## Maximum shift of a host atom and outward shift of the neighbours across a set of point defects in crystals that contain tungsten

Here we look at 8 point defects in crystals that contain tungsten. For each one, the maximum shift of a host atom and outward shift of the neighbours were computed with SevenNet-l3i5+D3(BJ), using SevenNet 0.13.0, and the results are collected in the table.

| crystal | crystal structure | defect | max. shift of a host atom (Å) | mean outward shift of neighbours (Å) |
|---|---|---|---|---|
| WMo3S8 | Pmm2 | W-on-Mo antisite (site 2 of 3), cell of 24 atoms | 0.017 | 0.0 |
| W3Se2S4 | P3m1 | Se-on-S antisite (site 4 of 4), cell of 36 atoms | 0.023 | 0.0 |
| W3MoS8 | Pmm2 | S vacancy (site 4 of 4), cell of 23 atoms | 0.046 | 0.0 |
| WMoTe2S2 | P-6m2 | S-on-W antisite, cell of 24 atoms | 0.136 | 0.1 |
| W4Se5S3 | Cm | S vacancy (site 3 of 3), cell of 23 atoms | 0.142 | 0.0 |
| W3MoSe5S3 | P3m1 | S vacancy (site 3 of 3), cell of 35 atoms | 0.147 | 0.0 |
| WMoTeS3 | P3m1 | Te-on-Mo antisite (next to 3 S and 3 Te), cell of 36 atoms | 0.291 | 0.3 |
| Sc3Al3WO12 | R3 | Al vacancy, cell of 37 atoms | 0.812 | 0.3 |

Start by finding the ends of the range. The Al vacancy in Sc3Al3WO12 has the largest maximum shift of a host atom in the table, 0.812 Å, and the W-on-Mo antisite in WMo3S8 has the smallest maximum shift of a host atom, 0.017 Å. There is a tendency here, though not a strict law. A larger maximum shift of a host atom generally goes with a larger outward shift of the neighbours. The S vacancy in W3MoSe5S3 and the S-on-W antisite in WMoTe2S2 run against this tendency. The S vacancy in W3MoSe5S3 has the larger maximum shift of a host atom of the two (0.147 Å and 0.136 Å), while its outward shift of the neighbours is smaller (0.0 Å and 0.1 Å).